### Band gap, formation energy and mean nearest-neighbour distance computed for crystals that contain oxygen

This table contains calculated values of band gap, formation energy and mean nearest-neighbour distance for 10 crystals that contain oxygen. The calculations used PBEsol and were carried out in VASP 6.6.1. Mean atomic masses are obtained from the formulas, not from the calculations.

| crystal | structure | band gap (eV) | mean atomic mass (u) | formation energy (eV/atom) | mean nearest-neighbour distance (Å) |
|---|---|---|---|---|---|
| Al3InO4 | Amm2 | 2.15 | 32 | -2.17 | 1.9373 |
| VWO5 | Pmc2_1 | 0.00 | 45 | -2.18 | 1.7770 |
| Ti3SnO4 | Imm2 | 0.00 | 41 | -2.23 | 2.1009 |
| TiSnO3 | P2_1/m | 1.98 | 43 | -2.40 | 1.8970 |
| HfWO5 | Pmm2 | 0.20 | 63 | -2.66 | 1.8892 |
| ZrNb3O8 | I-42m | 0.00 | 41 | -2.73 | 2.0134 |
| CaZr3Pb2O9 | P4mm | 2.54 | 58 | -2.81 | 2.1199 |
| Sr2YNbO6 | P4/mmm | 0.24 | 45 | -3.04 | 2.1779 |
| LuTaO4 | Pmn2_1 | 4.41 | 70 | -3.23 | 1.9295 |
| ZrHf6SnO16 | Amm2 | 3.92 | 64 | -3.38 | 2.0392 |

In general, where the mean atomic mass is higher, the formation energy is lower. The tendency does not hold for VWO5 compared with ZrNb3O8. Although the mean atomic mass of VWO5 is higher (45 u against 41 u), its formation energy, -2.18 eV/atom, is higher than the -2.73 eV/atom of ZrNb3O8. Splitting the table into the 3 crystals that contain zirconium and the remainder gives mean formation energies of -2.97 eV/atom and -2.56 eV/atom, respectively.